Density of states near the Fermi level, net spin moment per atom and degree of spin polarisation near the Fermi level for a set of crystals that contain zinc

Listed below are 9 crystals that contain zinc with their density of states near the Fermi level, net spin moment per atom and degree of spin polarisation near the Fermi level. The values were calculated in FLEUR MaX-R8.1 at the LDA (VWN) level. Structural relaxation had been done beforehand with PBEsol.

```
crystal      structure  DOS within 0.2 eV of the Fermi level (states/eV per atom)  net moment per atom (μB)  degree of spin polarisation (%)
EuZnSi            Immm                                                        1.3                      2.32                            84.76
EuZnGe            Immm                                                        1.3                      2.32                            85.65
EuZnSn            Immm                                                        1.0                      2.34                            67.60
ZnCo3NiCu3       P-6m2                                                        0.9                      0.60                            54.07
LaMnZn2         P4/mmm                                                        0.8                      0.79                            16.51
MnZn         CsCl type                                                        0.6                      1.37                            63.25
MnZn3       Cu3Au type                                                        0.6                      0.53                             2.28
Zn2CrAu         P4/mmm                                                        0.5                      0.77                            33.73
MnZn2Au         P4/mmm                                                        0.5                      0.65                            36.36
```

The degree of spin polarisation near the Fermi level ranged from 2.28 % for MnZn3 to 85.65 % for EuZnGe. Crystals with a higher degree of spin polarisation near the Fermi level mostly had a larger net spin moment per atom as well. One counterexample was ZnCo3NiCu3, whose degree of spin polarisation near the Fermi level of 54.07 % was higher than that of LaMnZn2, at 16.51 %. Its net spin moment per atom, 0.60 μB, was nevertheless smaller than the 0.79 μB found for LaMnZn2. Splitting the table into the 3 crystals that contain europium and the rest gave mean degrees of spin polarisation near the Fermi level of 79.34 % and 34.37 %.